## Point defects in crystals that contain oxygen compared by maximum gap near the Fermi level and maximum atomic spin moment

We use SIESTA 5.4.2 to calculate, with PBE+U, the maximum gap near the Fermi level and maximum atomic spin moment of 12 point defects in crystals that contain oxygen. The table collects the results. The calculations start from crystal structures that PBEsol has already relaxed.

```json
[
  {"crystal": "BaTiB2O6", "crystal structure": "R-3", "defect": "Sb-doped, cell of 40 atoms", "max. gap near the Fermi level (eV)": 1.98, "max. spin moment of an atom (μB)": 0.271},
  {"crystal": "TiZnO3", "crystal structure": "R3c", "defect": "25% Al", "max. gap near the Fermi level (eV)": 2.74, "max. spin moment of an atom (μB)": 0.629},
  {"crystal": "NbVO5", "crystal structure": "Cc", "defect": "10% N", "max. gap near the Fermi level (eV)": 0.65, "max. spin moment of an atom (μB)": 0.667},
  {"crystal": "MgZnCdO3", "crystal structure": "P3m1", "defect": "Cu-doped, cell of 24 atoms", "max. gap near the Fermi level (eV)": 1.02, "max. spin moment of an atom (μB)": 0.669},
  {"crystal": "Zn3CdO4", "crystal structure": "Pm", "defect": "Cu-doped, cell of 32 atoms", "max. gap near the Fermi level (eV)": 0.44, "max. spin moment of an atom (μB)": 0.726},
  {"crystal": "CaCO3", "crystal structure": "R-3c", "defect": "16.7% Cu", "max. gap near the Fermi level (eV)": 2.79, "max. spin moment of an atom (μB)": 0.728},
  {"crystal": "LaScO3", "crystal structure": "Pnma", "defect": "12.5% Ti", "max. gap near the Fermi level (eV)": 2.27, "max. spin moment of an atom (μB)": 0.825},
  {"crystal": "LuScTi2O7", "crystal structure": "C2", "defect": "25% V", "max. gap near the Fermi level (eV)": 1.70, "max. spin moment of an atom (μB)": 0.909},
  {"crystal": "ZrHfTi2O8", "crystal structure": "Pm", "defect": "Ti vacancy (site 1 of 2), cell of 23 atoms", "max. gap near the Fermi level (eV)": 2.38, "max. spin moment of an atom (μB)": 0.974},
  {"crystal": "CrHO2", "crystal structure": "Cm", "defect": "H interstitial, cell of 33 atoms", "max. gap near the Fermi level (eV)": 1.25, "max. spin moment of an atom (μB)": 3.569},
  {"crystal": "Fe3PO7", "crystal structure": "R3m", "defect": "Cu interstitial, cell of 34 atoms", "max. gap near the Fermi level (eV)": 1.07, "max. spin moment of an atom (μB)": 4.261},
  {"crystal": "Li2MnSiO4", "crystal structure": "I-42m", "defect": "Si-on-Mn antisite, cell of 32 atoms", "max. gap near the Fermi level (eV)": 1.62, "max. spin moment of an atom (μB)": 4.684}
]
```

Knowing the maximum gap near the Fermi level of a crystal in this table tells us little about its maximum atomic spin moment. The maximum gap near the Fermi level is largest for CaCO3 with 16.7% Cu and smallest for Cu-doped Zn3CdO4: 2.79 eV against 0.44 eV. The 4 crystals that contain titanium have a mean maximum gap near the Fermi level of 2.20 eV, while the others average 1.39 eV.